Calculations with LDA in SIESTA gave the volume per atom and density of 16 crystals of space group R-3m. The table below shows the results.

\begin{tabular}{lrr}
\hline
crystal & volume per atom (Å³) & density (g/cm³) \\
\hline
FeBi2Se4 & 24.6 & 7.624 \\
CdCN2 & 12.7 & 4.994 \\
ScTiN2 & 9.9 & 5.070 \\
SnPbSe2 & 27.2 & 7.380 \\
CrAuS2 & 17.4 & 7.474 \\
YSc2In2N5 & 12.1 & 6.548 \\
NaCrS2 & 16.7 & 3.452 \\
Al4NiAgRu2 & 13.1 & 7.548 \\
TaV3N4 & 8.8 & 9.146 \\
Sb2TeSe2 & 27.3 & 6.435 \\
Zr4TiN5 & 11.2 & 7.181 \\
KYF4 & 14.8 & 3.817 \\
Al2PBr & 19.6 & 3.491 \\
SrZrN2 & 14.0 & 6.124 \\
CaPd4O8 & 13.4 & 5.658 \\
CoNi4Si10 & 12.7 & 5.021 \\
\hline
\end{tabular}

These crystals show no clear trend in the volume per atom with the density. To obtain the density, divide the mean atomic mass by the volume per atom. For mass in u and volume in Å³, a factor of 1.6605 converts the result to g/cm³. YSc2In2N5 and Sb2TeSe2 have nearly the same density, 6.548 g/cm³ and 6.435 g/cm³. Their volume per atom differs clearly, at 12.1 Å³ and 27.3 Å³. Of the crystals in the table, TaV3N4 has the highest density, at 9.146 g/cm³. NaCrS2 has the lowest, at 3.452 g/cm³.